The following table gives transverse speed of sound, density, minimum optical phonon frequency and longitudinal speed of sound for 8 crystals of space group Pc. The values were obtained with PET-MAD-S 1.6, as implemented in UPET.

\begin{tabular}{lrrrr}
\hline
crystal & transverse speed of sound (km/s) & density (g/cm³) & min. optical phonon at Γ (cm⁻¹) & longitudinal speed of sound (km/s) \\
\hline
AlGaAsN & 3.15 & 4.4 & 70.4 & 5.74 \\
ZnPdP4 & 3.31 & 4.8 & 57.5 & 5.89 \\
CdPdP4 & 2.46 & 5.2 & 60.7 & 4.77 \\
ZrWS4 & 2.54 & 5.8 & 65.7 & 5.20 \\
HgPdP4 & 2.08 & 6.5 & 43.6 & 4.19 \\
Ru2SnSeS2 & 3.36 & 7.2 & 107.4 & 5.64 \\
ZrWSe4 & 2.09 & 7.3 & 47.1 & 4.25 \\
ZrWTe4 & 1.64 & 7.8 & 27.2 & 3.57 \\
\hline
\end{tabular}

Among these crystals, the density is highest for ZrWTe4, at 7.8 g/cm³, and lowest for AlGaAsN, at 4.4 g/cm³. As a tendency, the density is lower for the crystals with a higher longitudinal speed of sound. The tendency fails for Ru2SnSeS2 and CdPdP4. Although Ru2SnSeS2 has the higher longitudinal speed of sound, 5.64 km/s against 4.77 km/s, its density of 7.2 g/cm³ is higher than the 5.2 g/cm³ of CdPdP4. Of the crystals in the table, 3 contain zirconium. Their mean density is 7.0 g/cm³, while the others average 5.6 g/cm³.